For 18 point defects in crystals that contain germanium, the maximum atomic spin moment and maximum gap near the Fermi level were calculated with PBEsol using GPAW, and the results are collected below.

| crystal | crystal structure | defect | max. spin moment of an atom (μB) | max. gap near the Fermi level (eV) |
|---|---|---|---|---|
| Ge2SiN4 | I-42d | Al-doped, cell of 28 atoms | 0.035 | 2.578 |
| GeO2 | Pbcn | Al-doped, cell of 24 atoms | 0.066 | 2.162 |
| Si3Ge3N8 | R3 | N vacancy (next to 3 Ge), cell of 27 atoms | 0.073 | 1.541 |
| Ge3Sn3N8 | C2 | 8.33% Al | 0.079 | 0.537 |
| Si2GeO6 | C2 | In-doped, cell of 36 atoms | 0.088 | 4.199 |
| HfZn2GeO6 | R3 | Zn vacancy (site 2 of 2), cell of 39 atoms | 0.104 | 3.237 |
| SiGeSn2O8 | C2 | Al-doped, cell of 24 atoms | 0.120 | 2.759 |
| Sr2GeO4 | Ama2 | La-doped, cell of 28 atoms | 0.124 | 2.245 |
| In2SiGeO7 | Cm | 25% Mg | 0.126 | 2.755 |
| Zn2GeSnO6 | R3 | Zn vacancy (site 2 of 2), cell of 39 atoms | 0.131 | 1.397 |
| Ge2SnN4 | Imma | 6.25% C | 0.160 | 0.286 |
| SiGeS4 | I-4 | Cl-doped, cell of 30 atoms | 0.166 | 1.005 |
| MgGeO3 | Cmcm | Mg vacancy, cell of 29 atoms | 0.224 | 2.607 |
| Ge2N2O | Cmc2_1 | P-doped, cell of 30 atoms | 0.296 | 1.150 |
| ZrHfGe2O8 | P422 | Ge vacancy, cell of 23 atoms | 0.404 | 3.189 |
| GeSnO4 | Pmn2_1 | Sn vacancy, cell of 23 atoms | 0.407 | 0.979 |
| Hf3GeO8 | P-4m2 | Hf vacancy (site 1 of 2), cell of 23 atoms | 0.515 | 3.711 |
| Si2GeN4 | Pm | Fe-doped, cell of 28 atoms | 2.921 | 1.230 |

The maximum gap near the Fermi level does not follow the maximum atomic spin moment in any clear way here. The Ge vacancy in ZrHfGe2O8 and the Sn vacancy in GeSnO4 have nearly the same maximum atomic spin moment (0.404 μB and 0.407 μB) but clearly different maximum gaps near the Fermi level (3.189 eV and 0.979 eV).